For 7 films that contain calcium, the work function and surface energy given below were calculated with PBEsol using GPAW.

| crystal | crystal structure | film | work function (eV) | surface energy (J/m²) |
|---|---|---|---|---|
| Ca2GaAg(010) | Amm2 | 4.1 Å | 2.6 | 0.7 |
| CaPd2Si2(100) | I4/mmm | 6.2 Å | 4.0 | 1.3 |
| Ca2MgZnPd(100) | Imm2 | 4.4 Å | 2.9 | 0.8 |
| Ca2AgGe(010) | Amm2 | 5.8 Å | 3.1 | 0.8 |
| CaMn2Ge2(100) | I4/mmm | 3.9 Å | 4.0 | 1.6 |
| CaAlSi(11-20) | P-6m2 | 8.4 Å | 4.2 | 1.1 |
| CaAs(10-10) | P-62m | 11.3 Å | 3.2 | 0.9 |

On the whole, the surface energy increases with the work function, though the trend admits exceptions. Take CaAlSi(11-20) and CaMn2Ge2(100). The work function of CaAlSi(11-20) is larger, 4.2 eV against 4.0 eV, but its surface energy, 1.1 J/m², is lower than that of CaMn2Ge2(100), 1.6 J/m². Among the crystals listed, CaAlSi(11-20) has the largest work function, at 4.2 eV, and Ca2GaAg(010) the smallest work function, at 2.6 eV.